Crystals that contain ruthenium: density and mean nearest-neighbour distance

8 crystals that contain ruthenium were calculated with SevenNet-l3i5 in SevenNet. The table gives their density and mean nearest-neighbour distance. Mean atomic mass needs no calculation. The formula fixes it.

```
crystal    structure  mean atomic mass (u)  density (g/cm³)  mean nearest-neighbour distance (Å)
TiTa2RuO8       P2/m                 53.24            7.681                                 1.99
BaCaRuO4        I4mm                 48.92            5.606                                 2.16
ZrRuN2          R-3m                 55.08            8.116                                 2.24
Co5Ru           Amm2                 65.96            9.535                                 2.50
Al2CoRu      Heusler                 53.49            7.016                                 2.54
CoRu7         P4/mmm                 95.80           11.687                                 2.65
RuW7           Im-3m                173.49           17.926                                 2.75
ZrRu       CsCl type                 96.15            9.036                                 2.84
```

The mean nearest-neighbour distance and the mean atomic mass tend to increase together across the table. BaCaRuO4 and TiTa2RuO8 go against this: BaCaRuO4 has the larger mean nearest-neighbour distance (2.16 Å against 1.99 Å), yet its mean atomic mass is lower, 48.92 u against 53.24 u. The mean nearest-neighbour distance is largest for ZrRu at 2.84 Å and smallest for TiTa2RuO8 at 1.99 Å.